The density of states near the Fermi level, bulk modulus and Young's modulus of 6 crystals with the rock-salt structure were obtained from PBE+rVV10L calculations run in VASP, and the results are tabulated here.

```
crystal  DOS within 0.2 eV of the Fermi level (states/eV per atom)  bulk modulus (GPa)  Young's modulus (GPa)
SnSb                                                          0.46                55.5                  68.35
InAs                                                          0.59                65.5                  69.68
InN                                                           0.01               165.7                 243.27
SnC                                                           0.43               140.3                 246.52
ScN                                                           0.02               204.2                 380.04
TiN                                                           0.42               286.9                 467.45
```

The density of states near the Fermi level ranged from 0.01 states/eV per atom for InN to 0.59 states/eV per atom for InAs. Crystals with a higher density of states near the Fermi level mostly had a lower bulk modulus. The tendency did not hold for TiN and InN. TiN had a density of states near the Fermi level of 0.42 states/eV per atom and a bulk modulus of 286.9 GPa, while InN had 0.01 states/eV per atom and 165.7 GPa, so the higher density of states near the Fermi level came with the higher bulk modulus.